## Calculated Debye temperature and volume per atom of crystals of three elements

We calculated the Debye temperature and volume per atom for 20 crystals of three elements using PW91 in SIESTA, and the results are gathered in the table.

```
crystal      structure  elastic Debye temperature (K)  volume per atom (Å³)
AlInO3             R3m                            582                 11.38
Ca3GeP           Pm-3m                            320                 31.11
GaBP2              R3m                            584                 16.39
LiBiTe2           R-3m                            184                 29.96
Hg2SeS             R3m                            145                 28.88
YSc2N3          I4/mmm                            743                 12.72
LiNbO3             R-3                            448                 11.46
LiNbO3             R3c                            459                 10.94
Mg2SeS             R3m                            294                 25.45
ScInN2            R-3m                            580                 12.38
Li4ZrTi3          I4mm                            307                 19.12
MgHg2N2          P-3m1                            261                 14.50
Al2CuAg           Imm2                            333                 15.42
TaNbBi2           Imm2                            219                 23.66
TaNbP2            Imm2                            469                 16.04
TlBiTe2           R-3m                            151                 36.19
Li2MgPb       P6_3/mmc                            248                 23.42
MgSnN2             R3m                            447                 14.84
HfNiSi    half-Heusler                            412                 16.21
NaBiTe2           R-3m                            172                 33.65
```

The highest Debye temperature in the table belongs to YSc2N3, at 743 K. At the other end, Hg2SeS has the lowest Debye temperature, at 145 K. The Debye temperature mostly runs against the volume per atom. Crystals whose volume per atom is larger generally show a lower Debye temperature. The trend does not hold for GaBP2 compared with LiNbO3 (R-3). Although GaBP2 has the larger volume per atom, 16.39 Å³ against 11.46 Å³, its Debye temperature of 584 K is higher than the 448 K of LiNbO3 (R-3). There is also an exception in Ca3GeP relative to TaNbBi2. Its volume per atom of 31.11 Å³ is larger than the 23.66 Å³ of TaNbBi2, but its Debye temperature of 320 K is higher than TaNbBi2's 219 K. Bear in mind that volumes from PW91 tend to be a little too large, which makes the densities a little too low.